### Table of change in volume per atom, substitution energy and maximum gap near the Fermi level for niobium-doped crystals that contain oxygen

For 6 niobium-doped crystals that contain oxygen, the table gives the change in volume per atom, substitution energy and maximum gap near the Fermi level as calculated with PBE in the unnamed code.

| crystal | crystal structure | defect | change in volume (%) | substitution energy (eV) | max. gap near the Fermi level (eV) |
|---|---|---|---|---|---|
| WMoO6 | P4mm | Nb-doped, cell of 32 atoms | 1.0 | -0.818 | 0.572 |
| GeO2 | C2/m | Nb-doped, cell of 36 atoms | 3.6 | -3.018 | 1.489 |
| SnSiO4 | Cmmm | Nb-doped, cell of 24 atoms | -0.2 | -2.376 | 2.021 |
| ZrHfTi2O8 | Pmm2 | Nb-doped, cell of 24 atoms | 1.6 | 1.322 | 2.275 |
| ZrHf3O8 | Amm2 | Nb-doped, cell of 24 atoms | -0.6 | 3.360 | 3.305 |
| Zr3HfO8 | Pmm2 | Nb-doped, cell of 48 atoms | -0.2 | 3.292 | 3.427 |

The maximum gap near the Fermi level ranges from 0.572 eV for Nb-doped WMoO6 to 3.427 eV for Nb-doped Zr3HfO8. A higher substitution energy generally goes with a larger maximum gap near the Fermi level. An exception: Nb-doped WMoO6, with a higher substitution energy than Nb-doped GeO2 (-0.818 eV against -3.018 eV), has a maximum gap near the Fermi level of 0.572 eV, which is smaller than the 1.489 eV of Nb-doped GeO2. Mean maximum gap near the Fermi level: 3.002 eV for the 3 crystals that contain zirconium, 1.361 eV for the rest. The defects are neutral, and their energies refer to atoms exchanged with the pure elements.